Listed below are 17 crystals that contain chromium together with their elastic constant C33 and Young's modulus. The values come from MACE-MPA-0 calculations performed in MACE.

| crystal | structure | C33 (GPa) | Young's modulus (GPa) |
|---|---|---|---|
| KCrS2 | R-3m | 108 | 91.5 |
| CrBiO3 | R32 | 155 | 111.0 |
| Hf4Cr2BN | P-3m1 | 155 | 109.6 |
| Y2CrCoO6 | P-6m2 | 213 | 140.7 |
| NbCrN2 | P3m1 | 256 | 156.4 |
| ZnCr2Ni3 | P4/mmm | 316 | 225.2 |
| TiCr3Si4 | R3 | 324 | 217.7 |
| CrFeNi3Pt3 | P-4m2 | 327 | 241.6 |
| TaCrWP3 | P3m1 | 345 | 269.8 |
| TaCr3Si4 | R3 | 355 | 224.6 |
| Ta3Cr3C4 | P3m1 | 382 | 279.6 |
| CrMoN | P4/nmm | 384 | 242.3 |
| TiCrC2 | R-3m | 520 | 418.4 |
| TaCrMo2N4 | P3m1 | 714 | 422.3 |
| NbCrMo2N4 | P-3m1 | 725 | 448.4 |
| CrWMoN3 | P3m1 | 742 | 437.8 |
| CrW2MoN4 | P-3m1 | 800 | 484.3 |

In general, the Young's modulus rises with the elastic constant C33, though not in every case. One departure concerns TaCr3Si4 and CrFeNi3Pt3. The elastic constant C33 is 355 GPa for TaCr3Si4 and 327 GPa for CrFeNi3Pt3, while the Young's modulus is 224.6 GPa and 241.6 GPa respectively, so the Young's modulus of TaCr3Si4 is lower despite the higher elastic constant C33. The highest elastic constant C33 in the table belongs to CrW2MoN4 (800 GPa), and the lowest to KCrS2 (108 GPa). Averaged over the 5 crystals that contain molybdenum, the elastic constant C33 is 673 GPa. The remaining crystals average 288 GPa.